Band gap, electron affinity and ionisation energy of films that contain oxygen

Below are band gap, electron affinity and ionisation energy for 9 films that contain oxygen. They come from calculations with PBE, carried out in GPAW 26.7.0. The structures used here come from earlier relaxations with PBEsol.

```
crystal,crystal structure,film,band gap (eV),electron affinity (eV),ionisation energy (eV)
ZrHfO4(010),Pmmn,8.9 Å,3.067,1.99,5.062
ZrO2(100),P4_2/nmc,14.3 Å,3.287,2.54,5.827
TeO2(101),P4_32_12,8.1 Å,2.337,3.68,6.020
CdBiBrO2(010),P2_1/m,8.4 Å,2.879,3.40,6.278
Si5Se2O8(001),–,"9 Å, Se at the surface",2.419,4.04,6.457
YGaO3(001),C2/m,18.1 Å,1.731,4.91,6.643
BeO(11-20),wurtzite,10.8 Å,6.811,0.30,7.113
Ti2SO3(001),–,"9 Å, S at the surface",2.017,5.16,7.172
SiO2(001),–,"9 Å, O at the surface",3.722,4.34,8.058
```

- The band gap is largest for BeO(11-20), with 6.811 eV, and smallest for YGaO3(001), with 1.731 eV.
- Crystals with a larger electron affinity tend to have a smaller band gap, though not in every case.
- For SiO2(001) and CdBiBrO2(010) the order is different: SiO2(001) has the larger electron affinity (4.34 eV versus 3.40 eV), while its band gap (3.722 eV) is larger than that of CdBiBrO2(010) (2.879 eV).